Calculated density of states near the Fermi level, degree of spin polarisation near the Fermi level and net spin moment per atom of crystals that contain cobalt

We calculated the density of states near the Fermi level, degree of spin polarisation near the Fermi level and net spin moment per atom of 8 crystals that contain cobalt with SCAN, using VASP 6.6.1, and collected the results in the table below. The geometries used here had been relaxed with r2SCAN first. No calculation was needed for the mean atomic mass. It is fixed by each formula.

| crystal | structure | mean atomic mass (u) | DOS within 0.2 eV of the Fermi level (states/eV per atom) | degree of spin polarisation (%) | net moment per atom (μB) |
|---|---|---|---|---|---|
| Fe3Co2Ni | P4/mmm | 57 | 0.85 | 66.7 | 2.2 |
| TiAl3Co3W | R-3m | 61 | 0.54 | 23.9 | 0.6 |
| Co5IrWMo | Amm2 | 96 | 0.50 | 13.2 | 0.5 |
| Mn4Al5Co | P4/mmm | 41 | 0.44 | 36.7 | 1.1 |
| V2CoNi2Si4 | P3m1 | 43 | 0.42 | 50.1 | 0.2 |
| HfCoIrSi2 | Cmme | 97 | 0.34 | 3.4 | 0.1 |
| Al3CoNiPt | Amm2 | 66 | 0.23 | 10.4 | 0.3 |
| CoPt2RuSi4 | Pm | 83 | 0.17 | 21.6 | 0.0 |

The range of degree of spin polarisation near the Fermi level runs from 3.4 % for HfCoIrSi2 up to 66.7 % for Fe3Co2Ni. Ordering the crystals by rising mean atomic mass puts them roughly in order of falling degree of spin polarisation near the Fermi level. Fe3Co2Ni and Mn4Al5Co run the other way. The mean atomic mass of Fe3Co2Ni, at 57 u, is higher than the 41 u of Mn4Al5Co, yet the degree of spin polarisation near the Fermi level of Fe3Co2Ni is higher, at 66.7 % against 36.7 %. The 3 crystals that contain nickel have a mean degree of spin polarisation near the Fermi level of 42.4 %, the rest one of 19.8 %.